# Calculated maximum zone-centre phonon frequency without LO shift, Fermi velocity and minimum optical phonon frequency for crystals that contain niobium

Listed here are 9 crystals that contain niobium, each with its maximum zone-centre phonon frequency without LO shift, Fermi velocity and minimum optical phonon frequency as calculated in VASP at the r2SCAN level.

```
crystal            max. phonon at Γ, no LO shift (cm⁻¹)  mean Fermi velocity (×10⁵ m/s)  min. optical phonon at Γ (cm⁻¹)
Nb2C (CdI2 type)                                 614.74                             3.5                            157.5
MgNbC2 (P4/mmm)                                  596.07                             4.9                           -129.3
NbAl (WC type)                                   341.68                             5.3                            177.9
NbMo (Cmmm)                                      246.07                             7.8                            198.1
NbCo2Ir (P4/mmm)                                 240.64                             3.5                            151.8
Nb3Mo (Fm-3m)                                    239.52                             5.9                            189.8
NbMo2 (CdI2 type)                                237.17                             5.9                            203.7
TaNbW2 (F-43m)                                   235.55                             6.8                            160.4
NbSe (NiAs type)                                 233.58                             5.0                            131.0
```

The minimum optical phonon frequency and the Fermi velocity broadly move together here, with a higher minimum optical phonon frequency typically paired with a higher Fermi velocity. One exception to this is Nb2C, which has a higher minimum optical phonon frequency than NbSe (157.5 cm⁻¹ against 131.0 cm⁻¹), yet its Fermi velocity of 3.5 ×10⁵ m/s is lower than the 5.0 ×10⁵ m/s of NbSe.

Averaged over the 3 crystals that contain molybdenum, the Fermi velocity is 6.5 ×10⁵ m/s, compared with 4.8 ×10⁵ m/s for the rest. Nb2C and TaNbW2 match closely in minimum optical phonon frequency (157.5 cm⁻¹ versus 160.4 cm⁻¹) but are well apart in Fermi velocity, where Nb2C has 3.5 ×10⁵ m/s and TaNbW2 has 6.8 ×10⁵ m/s.

In the phonon table, frequencies are listed with a negative sign when they are imaginary, and any such entry means the structure is not stable in the form given here.